Calculations with SevenNet-0 in SevenNet 0.13.0 gave the density, longitudinal speed of sound and shear modulus of 15 crystals of space group Amm2 shown in the table. Whether each crystal can be synthesised is not determined by calculations of this kind, and some of them are hypothetical.

\begin{tabular}{lrrr}
\hline
crystal & density (g/cm³) & longitudinal speed of sound (km/s) & shear modulus (GPa) \\
\hline
CsRbCu2O4 & 3.914 & 3.3 & 9.6 \\
MnNi2Pd3Ge3 & 9.153 & 3.9 & 20.6 \\
SrHf2PbO6 & 8.754 & 5.1 & 74.9 \\
BaSrPb2HF7 & 5.908 & 3.7 & 21.1 \\
CaHf2PbO6 & 8.356 & 5.0 & 63.0 \\
YTaPt2 & 14.203 & 3.8 & 33.0 \\
MgSiSnO5 & 4.507 & 7.4 & 65.1 \\
BaHf2PbO6 & 9.003 & 5.2 & 75.3 \\
YFeNi2Pt2 & 11.359 & 4.4 & 46.7 \\
Ta2NbP3 & 9.461 & 5.5 & 79.8 \\
In4SbP3 & 4.849 & 3.7 & 17.4 \\
Al4SiSnO10 & 4.141 & 8.5 & 87.2 \\
MgZnGe4O10 & 5.058 & 7.0 & 64.0 \\
Ca2NbBiO6 & 3.589 & 3.9 & 9.3 \\
Ti4Ga2Fe5Co & 7.031 & 5.5 & 47.4 \\
\hline
\end{tabular}

- Of all entries, Al4SiSnO10 has the highest longitudinal speed of sound, at 8.5 km/s, and CsRbCu2O4 the lowest, at 3.3 km/s.
- Longitudinal speed of sound and shear modulus tend to rise together across the table.
- MgZnGe4O10 departs from the tendency relative to BaHf2PbO6: longitudinal speed of sound 7.0 km/s against 5.2 km/s, shear modulus 64.0 GPa against 75.3 GPa. Its shear modulus is thus lower although its longitudinal speed of sound is higher.
- In the series CaHf2PbO6 5.0 km/s, SrHf2PbO6 5.1 km/s, BaHf2PbO6 5.2 km/s, one element is replaced by the next heavier member of its group, and longitudinal speed of sound rises at each step.